## Crystals of three elements: maximum atomic orbital moment and maximum atomic spin moment

The maximum atomic orbital moment and maximum atomic spin moment of 9 crystals of three elements were computed with r2SCAN+SOC in VASP 6.6.1. The table collects the results. Structural relaxation had been done with r2SCAN before these calculations. The mean atomic mass follows directly from the formula and was not calculated.

```
crystal    structure  max. orbital moment of an atom (μB)  mean atomic mass (u)  max. spin moment of an atom (μB)
IrWO4         I4_1md                                0.145                    73                              0.86
Cr2Pd3Pt5         Pm                                0.101                   140                              3.35
SrRuO3        I4/mcm                                0.036                    47                              1.42
Al4CoNi3      P4/mmm                                0.036                    43                              1.03
CrAg2O2        P-3m1                                0.028                    60                              2.73
V3GeS8          Immm                                0.023                    40                              1.54
ZrVN2         P4/mmm                                0.013                    43                              1.91
ScMnS2        P4/mmm                                0.008                    41                              4.28
MnAlCu2      Heusler                                0.004                    52                              3.82
```

The maximum atomic spin moment is largest for ScMnS2 and smallest for IrWO4. Where the maximum atomic spin moment is larger, the maximum atomic orbital moment is usually smaller. An exception is Cr2Pd3Pt5. Its maximum atomic spin moment is larger than that of V3GeS8 (3.35 μB against 1.54 μB), but its maximum atomic orbital moment is larger: 0.101 μB against 0.023 μB.